We calculated the electron affinity and minimum direct gap of 9 films that contain tellurium with PBE, using GPAW. The results are collected in the table. The crystal structures had been relaxed with PBEsol before these calculations.

| crystal | crystal structure | film | electron affinity (eV) | minimum direct gap (eV) |
|---|---|---|---|---|
| ZnTe(110) | zinc blende | 6.4 Å | 3.57 | 2.0 |
| TeO2(101) | P4_32_12 | 8.1 Å | 3.68 | 2.3 |
| Mg2HgTe2Se(100) | Imm2 | 6.7 Å | 3.75 | 1.6 |
| Sn2PbTe2Se(11-20) | P3m1 | 6.6 Å | 3.81 | 0.6 |
| MgZnHgTe3(100) | Imm2 | 8.9 Å | 3.83 | 1.4 |
| Sb4Te5Se(010) | C2/m | 8.5 Å | 3.91 | 0.7 |
| Hg2TeSe(11-20) | R3m | 11.2 Å | 4.62 | 0.4 |
| Hg5Te3Se2(110) | – | 12 Å, Se at the surface | 4.73 | 0.3 |
| InTe(110) | C2/m | 12.4 Å | 4.89 | 0.7 |

The electron affinity and the minimum direct gap mostly moved in opposite directions: where the electron affinity was larger, the minimum direct gap was usually smaller. Comparing InTe(110) with Hg2TeSe(11-20) gave an exception. InTe(110) had a larger electron affinity, 4.89 eV against 4.62 eV, and still a minimum direct gap that was larger, 0.7 eV against 0.4 eV. The electron affinity was largest for InTe(110) (4.89 eV) and smallest for ZnTe(110) (3.57 eV).